### Worked example on crystals of three elements: volume per atom and minimum direct gap

In the table, 8 crystals of three elements appear with their volume per atom and minimum direct gap. Each value was calculated with rev-vdW-DF2 in VASP.

```
crystal   structure  volume per atom (Å³)  minimum direct gap (eV)
MgGeF4       Pmn2_1                  11.9                      4.3
AlB5N6        P-62m                   9.5                      3.8
Si3GeO8        P2/m                   8.3                      3.7
W2MoS6           Cm                  17.9                      1.1
IrTe6Br3       R-3c                  31.1                      1.1
MoSeS         P-6m2                  19.1                      0.8
Pt2SeS3        P3m1                  19.8                      0.8
HfSeS            Pm                  23.4                      0.4
```

In this set, the volume per atom ranged from 8.3 Å³ for Si3GeO8 to 31.1 Å³ for IrTe6Br3. The table showed a tendency for the minimum direct gap to be smaller in crystals whose volume per atom was larger. Comparing MgGeF4 with Si3GeO8 gave a counterexample. The volume per atom of MgGeF4, 11.9 Å³, was larger than that of Si3GeO8, 8.3 Å³, whereas its minimum direct gap, 4.3 eV, was larger than the 3.7 eV found for Si3GeO8. The comparison of IrTe6Br3 and MoSeS gave a further exception. For IrTe6Br3 the volume per atom came out larger, at 31.1 Å³ against 19.1 Å³, and the minimum direct gap came out larger, at 1.1 eV against 0.8 eV.